Computed density of states near the Fermi level, volume per atom and lattice parameter c for crystals with the hcp structure

We calculated the density of states near the Fermi level, volume per atom and lattice parameter c of 7 crystals with the hcp structure with PW91, using VASP, and list them in the following table.

\begin{tabular}{lrrr}
\hline
crystal & DOS within 0.2 eV of the Fermi level (states/eV per atom) & volume per atom (Å³) & c (Å) \\
\hline
Be & 0.056 & 7.91 & 3.56 \\
Co & 0.904 & 10.78 & 4.02 \\
Re & 0.816 & 15.06 & 4.49 \\
Ti & 1.105 & 17.23 & 4.64 \\
Hf & 0.809 & 22.41 & 5.05 \\
Zr & 1.030 & 23.34 & 5.19 \\
Sc & 1.989 & 24.45 & 5.14 \\
\hline
\end{tabular}

Zr has the largest lattice parameter c (5.19 Å) and Be the smallest lattice parameter c (3.56 Å). In most cases, the larger the lattice parameter c, the larger the volume per atom. Compared with Sc, Zr has a larger lattice parameter c (5.19 Å versus 5.14 Å) and yet a smaller volume per atom (23.34 Å³ versus 24.45 Å³).